The following density of states near the Fermi level, mean nearest-neighbour distance and formation energy of 8 crystals of three elements were calculated with Quantum ESPRESSO at the vdW-DF3-opt2 level. The formula alone fixes the mean atomic mass, so this column is not a computed result.

```
crystal   structure  mean atomic mass (u)  DOS within 0.2 eV of the Fermi level (states/eV per atom)  mean nearest-neighbour distance (Å)  formation energy (eV/atom)
AgAu2Sn      P4/mmm                 155.1                                                        0.3                                2.874                      -0.086
CuAuSn       I4/mmm                 126.4                                                        0.3                                2.692                      -0.094
AgPd2Sn      P4/mmm                 109.9                                                        0.4                                2.808                      -0.304
HfMoSi         Fmmm                 100.8                                                        0.7                                2.612                      -0.483
AlCu5Au2     I4/mmm                  92.3                                                        0.3                                2.554                      -0.105
Ti3Ru2W      P4/mmm                  88.3                                                        0.6                                2.668                      -0.508
HfTi3Ge2       I4mm                  77.9                                                        0.9                                2.672                      -0.650
Zn2AlCu5     I4/mmm                  59.4                                                        0.3                                2.559                      -0.136
```

Averaged over the 3 crystals that contain gold, the density of states near the Fermi level is 0.3 states/eV per atom, compared with 0.6 states/eV per atom for the rest. In general, the density of states near the Fermi level is lower where the formation energy is higher. HfMoSi and Ti3Ru2W go against this tendency: HfMoSi has the higher formation energy (-0.483 eV/atom against -0.508 eV/atom), yet its density of states near the Fermi level is higher (0.7 states/eV per atom against 0.6 states/eV per atom).